**Point defects in crystals that contain gallium: change in volume per atom and distance to the site's neighbours**

Calculations with CHGNet 0.3.0, performed in the chgnet package, provide the change in volume per atom and distance to the site's neighbours of the 17 point defects in crystals that contain gallium gathered in the following table.

```
crystal     crystal structure                                           defect  change in volume (%)  mean distance to neighbours (Å)
AlGa2In3P6                 Cm                        N-doped, cell of 36 atoms                  -2.4                            2.161
GaIn3As4                  R3m                                         8.33% Zn                  -1.8                            2.491
GaAlSb2                   R3m                                           25% Zn                  -1.1                            2.653
CaGaGeH                  P3m1                       Zn-doped, cell of 36 atoms                  -0.7                            1.708
AlGaIn2O6                  R3                       Ge-doped, cell of 40 atoms                  -0.4                            1.964
GaSb              zinc blende                       Ag-doped, cell of 32 atoms                  -0.2                            2.744
GaP                  wurtzite                       Zn-doped, cell of 36 atoms                   0.0                            2.380
Ga3As2N                  P3m1                       Si-doped, cell of 24 atoms                   0.2                            2.388
GaInAsN                  Pmm2  12.5% Si, −2% biaxial strain in the (100) plane                   0.3                            2.428
GaIn2N3                  P3m1                       Hg-doped, cell of 24 atoms                   0.5                            2.236
Ga2O3                    C2/m                                          8.33% N                   0.7                            1.948
AlGaIn2P4                 R3m                       Cd-doped, cell of 32 atoms                   1.5                            2.569
Ga3AlN4                    Pm                                          12.5% C                   2.0                            1.955
Ga2In2As3N                 Pm                                         12.5% Sn                   2.0                            2.394
Al5GaN6                    Cm                                         6.67% Sn                   2.5                            2.078
Al2GaInO6                  R3                       Pb-doped, cell of 40 atoms                   4.0                            2.326
Ga2PbO4                  Ama2                                         12.5% Br                  16.2                            2.802
```

The largest change in volume per atom in the table belongs to Ga2PbO4 with 12.5% Br (16.2 %), and the smallest to N-doped AlGa2In3P6 (-2.4 %). Knowing the change in volume per atom of a crystal in this set says little about its distance to the site's neighbours.